We calculate the effective electron mass and minimum direct gap of 13 crystals of three elements with LDA, using VASP 6.6.1, and collect the results in the table below. All structures come from a prior relaxation with r2SCAN+D3(BJ). The mean atomic mass needs no calculation, since the formula fixes it.

| crystal | electron mass (mₑ) | mean atomic mass (u) | minimum direct gap (eV) |
|---|---|---|---|
| Ga2TeSe (P6_3mc) | 0.106 | 87 | 0.39 |
| In8Se5S3 (Cm) | 0.084 | 88 | 0.39 |
| SiSbTe3 (R-3) | 0.108 | 107 | 0.45 |
| Ga4TeSe3 (Cm) | 0.102 | 80 | 0.53 |
| Sn3Se5S (Cm) | 0.309 | 87 | 0.66 |
| ZnSnO2 (P4mm) | 0.513 | 54 | 1.13 |
| Pt2Sn3S10 (C2/m) | 0.699 | 71 | 1.41 |
| BiSeI (Pnma) | 0.261 | 138 | 1.43 |
| MgMn2O8 (P-3m1) | 2.962 | 24 | 1.65 |
| BiSI (Pnma) | 0.304 | 123 | 1.65 |
| BiIO (Pnma) | 0.454 | 117 | 1.99 |
| AlBN2 (Pmm2) | 0.479 | 16 | 2.40 |
| H9C14I (Pnma) | 1.965 | 13 | 2.49 |

Crystals with a larger minimum direct gap mostly have a larger effective electron mass as well. One departure is seen for BiSI, whose minimum direct gap of 1.65 eV is larger than the 1.13 eV of ZnSnO2, while its effective electron mass of 0.304 mₑ is smaller than the 0.513 mₑ of ZnSnO2. For the 3 crystals that contain tellurium, the mean minimum direct gap is 0.46 eV. For all others it is 1.52 eV.